**Calculated formation energy and net spin moment per atom of crystals of space group R-3**

Below are 20 crystals of space group R-3. The formation energy and net spin moment per atom shown for them are PBE+U results from VASP.

```
crystal      formation energy (eV/atom)  net moment per atom (μB)
Sr2NiB6O12                        -2.86                     0.095
Gd6CoPt7                          -0.97                     2.997
Cr6ReO12                          -2.16                     1.000
V3HgO7                            -2.08                     0.000
Li3FeF6                           -2.99                     0.500
BaV4Pb3O12                        -2.27                     0.100
V3CuO7                            -2.09                     0.182
Ca6Co3RhO12                       -2.36                     0.182
LiV4Cd3O12                        -2.07                     0.150
KNiAsO4                           -1.81                     0.000
NaVAsO4                           -2.03                     0.000
NiPt3O4                           -0.70                     0.184
SrVB2O6                           -2.92                     0.100
La2CrCoO6                         -2.89                     0.300
NaV4Fe3O12                        -2.13                     0.750
MnAg3F6                           -1.83                     0.400
MnCoO3                            -1.66                     0.000
CaMn2As2O8                        -2.12                     0.000
LiVC2O6                           -2.15                     0.200
RbV3O6F                           -2.47                     0.273
```

Compare V3CuO7 and NiPt3O4. Their net spin moment per atom is nearly the same, 0.182 μB and 0.184 μB. Their formation energy is clearly different, -2.09 eV/atom and -0.70 eV/atom. Put the net spin moment per atom next to the formation energy. No clear pattern shows up in this set. Look at the 17 crystals that contain oxygen. On average their net spin moment per atom is 0.207 μB. For the rest it is 1.299 μB.